What follows is a table of 14 oxygen interstitials together with their maximum shift of a host atom, gap between filled and empty levels and defect formation energy, each value calculated with r2SCAN in VASP.

| crystal | crystal structure | defect | max. shift of a host atom (Å) | gap between filled and empty levels (eV) | defect formation energy (eV) |
|---|---|---|---|---|---|
| HfO2 | I4_1/amd | O interstitial, cell of 31 atoms | 0.729 | 4.82 | 6.73 |
| Si3SnO8 | Cmmm | O interstitial, cell of 25 atoms | 0.697 | 4.43 | 2.92 |
| MgSb2O6 | P4_2/mnm | O interstitial, cell of 37 atoms | 0.727 | 2.16 | 2.41 |
| Ga3PO7 | R3m | O interstitial, cell of 34 atoms | 0.662 | 3.08 | 2.29 |
| NbAlO4 | I-4m2 | O interstitial, cell of 31 atoms | 0.224 | 1.99 | 1.30 |
| SiC | P3m1 | O interstitial, cell of 41 atoms | 0.461 | 1.75 | 1.23 |
| Ge3N4 | P31c | O interstitial, cell of 29 atoms | 0.431 | 2.21 | 1.16 |
| LaYH6O6 | P-6 | O interstitial, cell of 29 atoms | 1.026 | 4.67 | 0.61 |
| ScInN2 | P3m1 | O interstitial, cell of 37 atoms | 0.674 | 1.81 | 0.49 |
| ZnHgS2 | R3m | O interstitial, cell of 29 atoms | 0.587 | 0.86 | -0.29 |
| AlIn2N3 | P3m1 | O interstitial, cell of 25 atoms | 0.644 | 0.80 | -0.38 |
| Mg2SeS | R3m | O interstitial, cell of 33 atoms | 0.718 | 2.77 | -0.72 |
| Ga2InP3 | P3m1 | O interstitial, cell of 25 atoms | 0.465 | 1.35 | -1.56 |
| Si | Ia-3 | O interstitial, cell of 33 atoms | 0.390 | 0.02 | -3.28 |

The two properties tend to move together: where the defect formation energy is higher, the gap between filled and empty levels is usually larger too. A counterexample appears with the O interstitial in MgSb2O6 and the O interstitial in LaYH6O6: with 2.41 eV against 0.61 eV, the O interstitial in MgSb2O6 has the higher defect formation energy, and still its gap between filled and empty levels is smaller, at 2.16 eV compared with 4.67 eV. Among all entries, the O interstitial in HfO2 shows the highest defect formation energy and the O interstitial in Si the lowest defect formation energy, with values of 6.73 eV and -3.28 eV respectively. The workflow considers neutral defects only, with energies for atoms taken from or given to the pure elements.